# Point defects in crystals that contain cobalt compared by maximum shift of a host atom and defect formation energy

Calculations with PBEsol in GPAW give the maximum shift of a host atom and defect formation energy shown here. The set holds 20 point defects in crystals that contain cobalt.

| crystal | crystal structure | defect | max. shift of a host atom (Å) | defect formation energy (eV) |
|---|---|---|---|---|
| V3Co | Pm-3n | Co vacancy, cell of 31 atoms | 0.01 | 3.945 |
| Nb4Co4Sn3Pb | P-43m | Nb vacancy (site 1 of 2), cell of 23 atoms | 0.03 | 4.287 |
| MnGa2Co | I4/mmm | Mn-on-Co antisite, cell of 32 atoms | 0.03 | 0.355 |
| Co4Si3Ge | R3 | Si-on-Ge antisite, cell of 32 atoms | 0.03 | -0.936 |
| CaMnCoP2 | I-4m2 | Co-on-Mn antisite, cell of 25 atoms | 0.03 | -0.143 |
| FeCo2Ge | Heusler | Ge vacancy, cell of 31 atoms | 0.04 | 1.959 |
| BeCo2Si | Heusler | Co-on-Be antisite, cell of 32 atoms | 0.04 | 1.936 |
| Al9Co7 | Pm-3m | Al-on-Co antisite (site 2 of 3), cell of 32 atoms | 0.09 | 2.301 |
| CoGe | P2_13 | Co vacancy, cell of 31 atoms | 0.09 | 0.718 |
| Co | fcc | C interstitial, cell of 28 atoms | 0.10 | 0.515 |
| CoSi | P2_13 | Co-on-Si antisite, cell of 32 atoms | 0.10 | 3.674 |
| Co3NiSi8 | Pmmm | Co vacancy (site 1 of 2), cell of 23 atoms | 0.11 | 2.651 |
| Al5Co2 | P6_3/mmc | Co interstitial, cell of 29 atoms | 0.14 | 0.627 |
| CoNiGe4 | R-3m | Ge-on-Co antisite, cell of 24 atoms | 0.17 | 2.187 |
| CoNi3Si8 | Cmmm | Ni vacancy (site 1 of 2), cell of 23 atoms | 0.17 | 2.629 |
| CoNiSi4 | R-3m | H interstitial, cell of 25 atoms | 0.18 | 1.016 |
| CoWSi4 | P4/mmm | Co interstitial, cell of 25 atoms | 0.19 | -0.577 |
| Al4CoIr | P4/mmm | Al vacancy, cell of 23 atoms | 0.20 | 2.021 |
| TiCo2 | cubic Laves | Ti vacancy, cell of 23 atoms | 0.25 | 2.178 |
| Ti3NbCo8 | P-4m2 | Ti vacancy (next to 12 Co and 4 Ti), cell of 23 atoms | 0.29 | 3.239 |

Knowing the defect formation energy of a crystal here does not help predict its maximum shift of a host atom. The highest defect formation energy belongs to the Nb vacancy in Nb4Co4Sn3Pb (4.287 eV). The lowest defect formation energy belongs to the Si-on-Ge antisite in Co4Si3Ge (-0.936 eV).

Two points about the defects. They are neutral, and their energies assume atoms are exchanged with the pure elements.